The surface energy and mean nearest-neighbour distance given here for 11 films with (0001) faces came from PET-OMat-S calculations run in UPET.

| crystal | crystal structure | film | surface energy (J/m²) | mean nearest-neighbour distance (Å) |
|---|---|---|---|---|
| Al3Ni2(0001) | P-3m1 | 19.7 Å | 1.669 | 2.431 |
| Ag(0001) | P6_3/mmc | 12.1 Å | 0.694 | 2.926 |
| NbGe2(0001) | P6_222 | 11.3 Å | 1.439 | 2.656 |
| TiGe(0001) | P6_3/mmc | 10.1 Å | 1.147 | 2.519 |
| CrSi2(0001) | P6_222 | 6.4 Å | 1.741 | 2.450 |
| AlAg(0001) | R-3m | 9.0 Å | 0.838 | 2.738 |
| TiZnO3(0001) | R-3 | 13.8 Å | 0.507 | 1.907 |
| Fe3Ge(0001) | P6_3/mmc | 4.2 Å | 1.559 | 2.471 |
| Ti3Se4(0001) | P6_3/m | 3.6 Å | 0.396 | 2.478 |
| VGe2(0001) | P6_222 | 8.8 Å | 1.240 | 2.566 |
| Rh(0001) | hcp | 19.5 Å | 2.034 | 2.684 |

Ag(0001) came out with the largest mean nearest-neighbour distance (2.926 Å), while TiZnO3(0001) had the smallest (1.907 Å). The surface energy and the mean nearest-neighbour distance showed no clear relation in this table.